# Table of minimum direct gap and volume per atom for crystals that contain chlorine

Calculations with HSE06+D3 in VASP 6.6.1 yield the minimum direct gap and volume per atom of 8 crystals that contain chlorine, which the table collects.

| crystal | minimum direct gap (eV) | volume per atom (Å³) |
|---|---|---|
| ZnH14C14N2Cl2O (P-1) | 2.868 | 10.84 |
| HgH14C14N2Cl2O (P-1) | 2.979 | 11.20 |
| CdH14C14N2Cl2O (P-1) | 2.895 | 11.23 |
| GeH9C3Cl (P2_1/m) | 6.817 | 11.44 |
| H5C9SClO (P-1) | 2.076 | 11.51 |
| C4S3Cl4 (P-1) | 3.333 | 22.63 |
| ZrCu2Cl6 (R-3) | 3.180 | 24.41 |
| AuCl3 (P2_1/c) | 2.706 | 28.50 |

Of the crystals in the table, AuCl3 has the largest volume per atom, 28.50 Å³, and ZnH14C14N2Cl2O the smallest volume per atom, 10.84 Å³. The volume per atom does not follow the minimum direct gap in any recognisable way within this table. For ZnH14C14N2Cl2O 10.84 Å³, CdH14C14N2Cl2O 11.23 Å³, HgH14C14N2Cl2O 11.20 Å³, the volume per atom does not move steadily up or down as the changing element descends the group. The mean volume per atom is 11.24 Å³ for the 5 crystals that contain hydrogen and 25.18 Å³ for the others.